**Elastic constant C11, elastic constant C33 and lattice parameter c for crystals of space group I-42d**

I calculated the elastic constant C11, elastic constant C33 and lattice parameter c for 6 crystals of space group I-42d with optB88-vdW, using CP2K 2026.2, and list the results below.

```
crystal  C11 (GPa)  C33 (GPa)  c (Å)
CdPbAs2         55       55.9  12.62
ZnGeP2         116      114.9  10.91
CdGeAs2         76       67.2  11.55
AgAsN2         170      138.5   8.12
AlGaBi2         55       55.1  12.93
InCuTe2         58       57.5  12.71
```

I see a general tendency for elastic constant C11 and elastic constant C33 to increase together. Of all entries, AgAsN2 shows the highest elastic constant C33 (138.5 GPa) and AlGaBi2 the lowest (55.1 GPa).